### Change in volume per atom, density of states near the Fermi level and distance to the site's neighbours for a set of point defects in crystals that contain scandium

For 6 point defects in crystals that contain scandium, the change in volume per atom, density of states near the Fermi level and distance to the site's neighbours were calculated with PBEsol, using Quantum ESPRESSO 7.5, and are given below.

\begin{tabular}{lrrrrr}
\hline
crystal & crystal structure & defect & change in volume (\%) & DOS within 0.4 eV of the Fermi level (states/eV per atom) & mean distance to neighbours (Å) \\
\hline
Sc5Si3 & P6\_3/mcm & Zr-doped, cell of 32 atoms & -0.311 & 0.690 & 3.199 \\
Sc3Al & P6\_3/mmc & 8.33\% Y & 2.124 & 1.294 & 3.144 \\
Sc2Al & P6\_3/mmc & Si-doped, cell of 36 atoms & -0.928 & 1.129 & 3.010 \\
ScNi & P4/mmm & 12.5\% Pt, +3\% biaxial strain in the (001) plane & 0.937 & 0.708 & 2.939 \\
ScTe & P6\_3/mmc & 25\% Zr & -0.042 & 0.648 & 2.909 \\
Sc2ZrAs2S2 & Pmmm & N-doped, cell of 28 atoms & -0.340 & 0.363 & 2.424 \\
\hline
\end{tabular}

The calculated distance to the site's neighbours was largest for Zr-doped Sc5Si3 (3.199 Å) and smallest for N-doped Sc2ZrAs2S2 (2.424 Å). The density of states near the Fermi level tended to follow the distance to the site's neighbours. Crystals whose distance to the site's neighbours was larger generally showed a higher density of states near the Fermi level. The tendency did not hold for Zr-doped Sc5Si3 and Si-doped Sc2Al. Zr-doped Sc5Si3 had a distance to the site's neighbours of 3.199 Å and a density of states near the Fermi level of 0.690 states/eV per atom, while Si-doped Sc2Al had 3.010 Å and 1.129 states/eV per atom, so the larger distance to the site's neighbours came with the lower density of states near the Fermi level.